For 17 crystals that contain lutetium, the band gap and formation energy were calculated with r2SCAN using GPAW 26.7.0 and are given below. Whether each of these crystals can actually be made is not addressed by such calculations. Some are known only as hypothetical structures.

```
crystal              band gap (eV)  formation energy (eV/atom)
LuPb2AsSe6 (P4/mmm)           0.00                      -0.395
LuGa3Te4 (I422)               0.00                      -0.412
LuYAuOs (F-43m)               0.00                      -0.548
LuAl2 (cubic Laves)           0.00                      -0.554
LuB2 (P6/mmm)                 0.00                      -0.771
LuNi2Si2 (I4/mmm)             0.00                      -0.843
LiLuRhSb (F-43m)              0.74                      -0.901
LuInPt (P-62m)                0.00                      -1.097
LuAsO3 (R-3c)                 0.16                      -2.093
LuScS3 (Pnma)                 1.97                      -2.175
CsLuBr2Cl2 (R3m)              4.77                      -2.226
K2LiLuCl6 (R-3m)              5.74                      -2.355
Cs2LiLuCl6 (R-3m)             5.90                      -2.444
LuInO3 (R-3c)                 1.92                      -2.656
LuScSiGeO7 (P1)               5.23                      -3.091
LuTaO4 (Imm2)                 2.68                      -3.385
LuScSi2O7 (C2/c)              4.98                      -3.409
```

The 3 crystals that contain chlorine have a mean band gap of 5.47 eV, the others one of 1.26 eV. Crystals with a higher formation energy tend to have a smaller band gap. The trend does not hold for K2LiLuCl6 and LuTaO4. Although the formation energy of K2LiLuCl6 is higher (-2.355 eV/atom versus -3.385 eV/atom), its band gap, 5.74 eV, is larger than that of LuTaO4, 2.68 eV. Likewise, CsLuBr2Cl2 combines a higher formation energy than LuInO3 (-2.226 eV/atom vs. -2.656 eV/atom) with a larger band gap (4.77 eV vs. 1.92 eV).